# How crystals of space group I4/mmm that contain oxygen compare in band gap and density

The table below lists the band gap and density of 9 crystals of space group I4/mmm that contain oxygen, all calculated with PBEsol in Quantum ESPRESSO.

| crystal | band gap (eV) | density (g/cm³) |
|---|---|---|
| Sr2CdFeO4 | 0.000 | 6.0 |
| Ba2Ti2Fe2As4O | 0.000 | 6.3 |
| Zn2SnO3 | 0.000 | 6.8 |
| Zr2GeO6 | 0.000 | 6.3 |
| Y2AuO4 | 0.000 | 7.8 |
| Zr4GeO10 | 0.194 | 6.3 |
| MgZn2O3 | 1.539 | 5.8 |
| Mg2ZnO3 | 2.371 | 4.7 |
| Ba2SrCaZr4O12 | 3.222 | 5.6 |

- The table shows an opposing tendency: a higher density usually goes with a smaller band gap.
- Compare Zr4GeO10 with Sr2CdFeO4. The density is higher for Zr4GeO10, 6.3 g/cm³ against 6.0 g/cm³, and still the band gap of Zr4GeO10 is larger: 0.194 eV against 0.000 eV.
- Between Mg2ZnO3, at 4.7 g/cm³, and Y2AuO4, at 7.8 g/cm³, lie the densities of all the other crystals.